Calculated net spin moments per atom for crystals of three elements

Calculations with r2SCAN+rVV10 in VASP 6.6.1 were carried out for 9 crystals of three elements, and the resulting net spin moments per atom are collected in the table. The structures used were not relaxed with the present method but had been relaxed earlier with r2SCAN. The column with the mean atomic mass is derived from the formula, not from the calculated results.

| crystal | net moment per atom (μB) | mean atomic mass (u) |
|---|---|---|
| CsMnI3 (P6_3/mmc) | 0.00 | 113.7 |
| CsVI3 (P6_3/mmc) | 0.60 | 112.9 |
| Ta2NiO6 (P4_2/mnm) | 0.22 | 57.4 |
| Mn5FeSi2 (Amm2) | 2.20 | 48.3 |
| Y2NiO4 (I4/mmm) | 0.28 | 42.9 |
| ZrCrO3 (Pnma) | 0.80 | 38.2 |
| Co2As2O7 (C2/m) | 0.55 | 34.5 |
| MgNiO2 (R-3m) | 0.00 | 28.7 |
| CrHO2 (I4/m) | 0.75 | 21.3 |

In this set of crystals, net spin moment per atom and mean atomic mass do not appear to be related in any clear way.